For 14 crystals of two elements, the mean nearest-neighbour distance and density were calculated with SevenNet-0, using SevenNet. The results are gathered in the table below. The column with the mean atomic mass is not calculated. Its values follow from the formula of each crystal.

\begin{tabular}{lrrr}
\hline
crystal & mean atomic mass (u) & mean nearest-neighbour distance (Å) & density (g/cm³) \\
\hline
IrMo (R-3m) & 144.1 & 2.76 & 15.8 \\
Pt3Ge2 (Cmcm) & 146.1 & 2.58 & 14.6 \\
Hf2Ni (I4/mcm) & 138.6 & 2.69 & 12.9 \\
HfPd (CsCl type) & 142.5 & 2.88 & 12.8 \\
AuPd2 (fluorite) & 136.6 & 2.68 & 11.4 \\
Ru3Mo2 (R-3m) & 99.0 & 2.71 & 11.1 \\
VRh3 (Cu3Au type) & 89.9 & 2.70 & 10.7 \\
HfS (NiAs type) & 105.3 & 2.61 & 10.3 \\
Zr3O (R-3c) & 72.4 & 2.28 & 6.6 \\
Al3Pd2 (P-3m1) & 58.8 & 2.55 & 6.0 \\
Nb2O5 (Pmm2) & 38.0 & 1.96 & 4.8 \\
SiGe4 (C2/m) & 63.7 & 2.44 & 4.6 \\
SiSn (zinc blende) & 73.4 & 2.62 & 4.4 \\
CaLi (CsCl type) & 23.5 & 3.44 & 1.2 \\
\hline
\end{tabular}

Crystals with a higher mean atomic mass tend to have a higher density as well. We should not read too much into this tendency. For SiSn the mean atomic mass is 73.4 u and for Al3Pd2 it is 58.8 u, so SiSn has the higher mean atomic mass. Its density, however, is lower, at 4.4 g/cm³ against 6.0 g/cm³. Although the atoms of SiSn are heavier, it is the less dense of the two. They take up more room, 27.718 Å³ per atom against 16.263 Å³ for Al3Pd2, and since density is the mean atomic mass divided by the volume per atom, this explains the difference. Among the crystals in the table, IrMo has the highest density (15.8 g/cm³), and CaLi has the lowest density (1.2 g/cm³).